**Outward shift of the neighbours and defect formation energy for a set of tellurium vacancies**

This table records the outward shift of the neighbours and defect formation energy calculated for 10 tellurium vacancies. UPET was used with PET-MAD-S 1.6 throughout.

| crystal | crystal structure | defect | mean outward shift of neighbours (Å) | defect formation energy (eV) |
|---|---|---|---|---|
| Mg3CdTeS3 | P3m1 | Te vacancy, cell of 31 atoms | -0.058 | 3.29 |
| Mg4CdTe4Se | R-3m | Te vacancy (next to 3 Cd and 3 Mg), cell of 29 atoms | 0.221 | 2.24 |
| WTeSe | – | Te vacancy, sheet, cell of 35 atoms | -0.081 | 2.22 |
| SnPbTe2 | Cmmm | Te vacancy (next to 2 Pb and 4 Sn), −1% biaxial strain in the (110) plane, cell of 31 atoms | -0.101 | 2.15 |
| Ge2SnTe3 | Cm | Te vacancy (site 3 of 3), cell of 23 atoms | -0.208 | 2.08 |
| SnSb2Te4 | – | Te vacancy (6-fold site), sheet, cell of 27 atoms | -0.142 | 1.64 |
| Sb2As2Te5Se | Cm | Te vacancy (site 3 of 5), cell of 29 atoms | -0.092 | 1.42 |
| GeSb2Te3Se | – | Te vacancy (next to 3 Ge), sheet, cell of 27 atoms | 0.265 | 1.39 |
| InSbTe3 | – | Te vacancy (next to 2 In and 1 Sb), sheet, cell of 19 atoms | 0.198 | 1.19 |
| InTe | rock salt | Te vacancy, cell of 31 atoms | -0.289 | 0.70 |

No crystal in the table had an outward shift of the neighbours above that of the Te vacancy in GeSb2Te3Se, which was 0.265 Å, or below that of the Te vacancy in InTe, which was -0.289 Å. Within this table, no clear connection was found between the defect formation energy of a crystal and its outward shift of the neighbours.

All defects were taken as neutral, with energies referred to atoms exchanged with the pure elements.